The minimum direct gap, effective hole mass and mean nearest-neighbour distance of 9 crystals that contain oxygen were calculated with PBEsol in Quantum ESPRESSO 7.5, and the results are collected in the following table.

| crystal | structure | minimum direct gap (eV) | hole mass (mₑ) | mean nearest-neighbour distance (Å) |
|---|---|---|---|---|
| Zr3GeO8 | I-42m | 4.2 | 1.892 | 1.95 |
| LiNbO3 | R3c | 3.5 | 1.858 | 1.92 |
| ScSbO4 | Cmmm | 1.6 | 1.632 | 2.01 |
| LaYNb2O8 | C2 | 3.7 | 1.797 | 1.96 |
| HfSiO4 | I4_1md | 3.3 | 1.714 | 1.81 |
| YAuO2 | P6_3/mmc | 2.6 | 0.786 | 2.07 |
| CsInO2 | P6_3/mmc | 2.2 | 0.864 | 2.42 |
| Hf2CO6 | C2 | 4.2 | 2.784 | 1.62 |
| VAg3O4 | C2/c | 1.1 | 1.111 | 1.90 |

The mean nearest-neighbour distance ranges from 1.62 Å for Hf2CO6 up to 2.42 Å for CsInO2. Broadly speaking, the crystals with a larger mean nearest-neighbour distance are those with a smaller effective hole mass, though the link is a tendency rather than a rule. One exception is Zr3GeO8 compared with HfSiO4. Its mean nearest-neighbour distance of 1.95 Å exceeds the 1.81 Å of HfSiO4, while its effective hole mass of 1.892 mₑ is larger than the 1.714 mₑ of HfSiO4.